## Computed longitudinal speed of sound, bulk modulus and transverse speed of sound for crystals of three elements

This memo covers 15 crystals of three elements. Their longitudinal speed of sound, bulk modulus and transverse speed of sound come from PET-OMAD-S calculations run in UPET and are given in the table that follows.

```
crystal    structure  longitudinal speed of sound (km/s)  bulk modulus (GPa)  transverse speed of sound (km/s)
CuAuSn        I4/mmm                               3.461               102.3                              1.59
Li3NbS4        P-43m                               3.182                10.8                              1.79
Sn2NCl          R-3m                               3.783                60.1                              1.80
Rb4ClF3        Pm-3m                               3.429                23.8                              1.89
ZnSiSb2         P3m1                               3.901                52.2                              1.94
Mg2PdPt         C2/m                               4.244               113.9                              2.04
Pd6SnPb        Fm-3m                               4.289               153.8                              2.13
SnSiO4           I-4                               3.534                19.6                              2.21
Si3Ge3Sn4       Imm2                               4.364                56.7                              2.37
Al2InNi3       P-3m1                               5.360               141.8                              2.68
NbRuMo2        F-43m                               5.908               248.7                              2.88
RuMoGe2         P2_1                               5.697               190.2                              3.12
ZrHf3N4         C2/c                               6.089               259.4                              3.47
HfTaC2          C2/m                               5.971               268.4                              3.49
B5P3N2           R3m                              11.374               202.3                              6.96
```

The bulk modulus spans a range from 10.8 GPa for Li3NbS4 up to 268.4 GPa for HfTaC2. The table shows a positive tendency between longitudinal speed of sound and bulk modulus. A higher longitudinal speed of sound mostly comes with a higher bulk modulus. A counterexample: ZnSiSb2 (longitudinal speed of sound 3.901 km/s, bulk modulus 52.2 GPa) and CuAuSn (longitudinal speed of sound 3.461 km/s, bulk modulus 102.3 GPa). The longitudinal speed of sound of ZnSiSb2 is higher, yet its bulk modulus is lower. The 3 crystals that contain silicon have a mean bulk modulus of 42.8 GPa. The others average 148.0 GPa.